For 10 crystals of two elements, the table reports the Poisson's ratio, elastic constant C44, volume per atom and elastic constant C11 as calculated with r2SCAN in VASP 6.6.1.

```
crystal            Poisson's ratio  C44 (GPa)  volume per atom (Å³)  C11 (GPa)
MoB3 (R-3m)                  0.174        253                   9.2     625.65
CrSi2 (P6_422)               0.183        171                  11.6     455.37
GeS (rock salt)              0.191         38                  19.6     187.95
Si3Sn (P-4m2)                0.230         62                  23.5     154.89
SrSi2 (P4_132)               0.266         50                  23.4      91.50
HfAs (rock salt)             0.285         39                  19.6     333.81
SnTe2 (Fd-3m)                0.303         11                  33.7      38.27
ZnS (zinc blende)            0.307         50                  19.6     103.25
PbO (rock salt)              0.321         32                  17.8     177.08
MgO (P4_2/mnm)               0.346         49                  12.3     135.77
```

The volume per atom and the elastic constant C11 mostly run in opposite directions: a larger volume per atom usually comes with a lower elastic constant C11. Compared with MgO, GeS has a larger volume per atom (19.6 Å³ against 12.3 Å³) and still an elastic constant C11 that is higher (187.95 GPa against 135.77 GPa). At 33.7 Å³, the volume per atom of SnTe2 is the largest in the table. The smallest volume per atom belongs to MoB3, with 9.2 Å³.